### Crystals of two elements and their bulk modulus, volume per atom and density

We ran vdW-DF3-opt1 calculations in Quantum ESPRESSO for 9 crystals of two elements. The table shows the resulting bulk modulus, volume per atom and density.

```
crystal,bulk modulus (GPa),volume per atom (Å³),density (g/cm³)
TaPd (R-3m),211.63,16.17,14.75
TaV2 (cubic Laves),211.35,14.64,10.70
Pd2Si (antifluorite),174.85,15.33,8.70
GaCu7 (Fm-3m),161.07,11.68,9.15
Cu7Ge (Fm-3m),158.23,11.76,9.13
YS (rock salt),103.20,20.59,4.88
LaS (rock salt),89.49,24.73,5.74
TiTe2 (CdI2 type),37.77,26.11,6.42
TiTe2 (P6_3/mmc),35.71,27.05,6.20
```

TaPd has the highest bulk modulus in the table, with 211.63 GPa. TiTe2 (P6_3/mmc) has the lowest bulk modulus, with 35.71 GPa. Compare the density and bulk modulus columns. Mostly, where the density is higher, the bulk modulus is higher too. Not all crystals follow it. TiTe2 (CdI2 type) has a higher density than YS, 6.42 g/cm³ versus 4.88 g/cm³. Its bulk modulus, however, is lower: 37.77 GPa versus 103.20 GPa.